## Maximum zone-centre phonon frequency without LO shift, volume per atom and minimum optical phonon frequency across crystals of space group I-4m2 that contain oxygen

Below are the maximum zone-centre phonon frequency without LO shift, volume per atom and minimum optical phonon frequency of 8 crystals of space group I-4m2 that contain oxygen, all computed with MACE-MPA-0 using MACE.

```
crystal,"max. phonon at Γ, no LO shift (cm⁻¹)",volume per atom (Å³),min. optical phonon at Γ (cm⁻¹)
K2LaNdO4,399.45,18.00,-115.0
ErTaO4,682.93,14.82,37.2
CaZn2O3,468.85,14.07,111.4
LuScNb2O8,895.25,13.93,-79.3
TiTaO4,484.20,12.54,63.9
LuNbSi2O8,999.90,11.17,136.2
ZrNbSi2O8,959.93,11.11,136.4
TiSiO4,775.48,10.33,231.2
```

The highest maximum zone-centre phonon frequency without LO shift belongs to LuNbSi2O8 at 999.90 cm⁻¹, the lowest maximum zone-centre phonon frequency without LO shift to K2LaNdO4 at 399.45 cm⁻¹. On the whole, the maximum zone-centre phonon frequency without LO shift is lower where the volume per atom is larger. LuNbSi2O8 and TiSiO4 are an exception. With 11.17 Å³ against 10.33 Å³, LuNbSi2O8 has the larger volume per atom, yet its maximum zone-centre phonon frequency without LO shift of 999.90 cm⁻¹ is higher than the 775.48 cm⁻¹ of TiSiO4. Mean maximum zone-centre phonon frequency without LO shift: 951.69 cm⁻¹ for the 3 crystals that contain niobium, 562.18 cm⁻¹ for the others. Similar volume per atom does not mean similar maximum zone-centre phonon frequency without LO shift: CaZn2O3 and LuScNb2O8 have 14.07 Å³ and 13.93 Å³, but 468.85 cm⁻¹ and 895.25 cm⁻¹. In this table a negative frequency denotes an imaginary mode. Its presence means the structure is unstable as given.